For this exercise we calculated the band gaps of 8 crystals of space group P-6m2 that contain oxygen with PBEsol, using FLEUR, and collected the results in the table. Each crystal structure was first relaxed with PBE, and the calculations started from these geometries. No calculation is behind the mean atomic mass. The formula of each crystal determines it.

| crystal | band gap (eV) | mean atomic mass (u) |
|---|---|---|
| Sc2GaInO6 | 2.1 | 37.04 |
| Y2GaInO6 | 2.1 | 45.83 |
| ScAlIn2O6 | 2.0 | 39.76 |
| ScGaIn2O6 | 1.6 | 44.03 |
| AlGaIn2O6 | 1.5 | 42.23 |
| GaInBi2O6 | 1.3 | 69.85 |
| LuGaIn2O6 | 1.3 | 57.03 |
| ScAlBi2O6 | 1.2 | 58.59 |

Crystals with a higher mean atomic mass mostly have a smaller band gap, although this is a tendency rather than a strict rule. Y2GaInO6 and AlGaIn2O6 go against this. The mean atomic mass is higher for Y2GaInO6 (45.83 u) than for AlGaIn2O6 (42.23 u), whereas the band gap of Y2GaInO6, 2.1 eV, is larger than that of AlGaIn2O6, 1.5 eV.